**Computed Fermi velocity and density of states near the Fermi level across elemental crystals**

What follows is a table of Fermi velocity and density of states near the Fermi level for 16 elemental crystals, computed with LDA (VWN) in FLEUR MaX-R8.1. For the structures themselves, a prior relaxation with PBEsol was used.

```
crystal  structure  mean Fermi velocity (×10⁵ m/s)  DOS within 0.2 eV of the Fermi level (states/eV per atom)
Lu             hcp                            3.12                                                       1.64
In           Pm-3m                           13.56                                                       0.53
Ag             hcp                           12.89                                                       0.29
Ba             bcc                            3.93                                                       1.23
Cu        P6_3/mmc                            9.81                                                       0.31
Na             bcc                           10.71                                                       0.46
Hf             hcp                            3.82                                                       0.83
Pb         diamond                            8.16                                                       0.28
Mo             hcp                            5.22                                                       1.29
Rb        I4_1/amd                            6.51                                                       0.86
Sr             bcc                            2.94                                                       1.08
Pt             bcc                            6.74                                                       0.97
Mo             bcc                            7.95                                                       0.63
Ga            Cmce                            7.76                                                       0.22
Bi           Pm-3m                           16.92                                                       0.55
Al        I4_1/amd                           13.71                                                       0.50
```

Crystals with a higher density of states near the Fermi level mostly have a lower Fermi velocity, though not in every case. Compare Bi with Ga: Bi has the higher density of states near the Fermi level, 0.55 states/eV per atom against 0.22 states/eV per atom, while its Fermi velocity of 16.92 ×10⁵ m/s is higher than the 7.76 ×10⁵ m/s of Ga. For Ga the density of states near the Fermi level is 0.22 states/eV per atom, the lowest in the set, whereas Lu reaches 1.64 states/eV per atom, the highest.